Using GPAW with PBE, we computed the surface energy and band gap of 11 films that contain indium. The table summarizes the results.

| crystal | crystal structure | film | surface energy (J/m²) | band gap (eV) |
|---|---|---|---|---|
| InPb(11-20) | R-3m | 7.0 Å | 0.33 | 0.00 |
| In8CuAu(010) | C222 | 12.2 Å | 0.39 | 0.00 |
| Li3In(100) | I4/mmm | 6.3 Å | 0.59 | 0.00 |
| Sc2AlInN4(010) | C2/m | 4.8 Å | 2.25 | 0.30 |
| Al2GaIn2As5(010) | Cm | 6.3 Å | 0.60 | 0.47 |
| Al2InP3(11-20) | P3m1 | 6.0 Å | 0.79 | 0.63 |
| In3Sb2As(100) | Imm2 | 9.2 Å | 0.37 | 0.73 |
| Al3Ga2InSb6(100) | C2 | 13.3 Å | 0.52 | 0.74 |
| AlIn2As2P(11-20) | P3m1 | 8.4 Å | 0.54 | 1.22 |
| In2Se3(100) | Imm2 | 6.2 Å | 0.32 | 1.40 |
| In2Si2O7(110) | C2/m | 15.7 Å | 0.77 | 2.15 |

The highest surface energy in the table belongs to Sc2AlInN4(010) (2.25 J/m²), the lowest to In2Se3(100) (0.32 J/m²). In this table, surface energy and band gap show no clear relation. Averaged over the 5 entries that contain aluminium, the surface energy is 0.94 J/m². For the rest it is 0.46 J/m².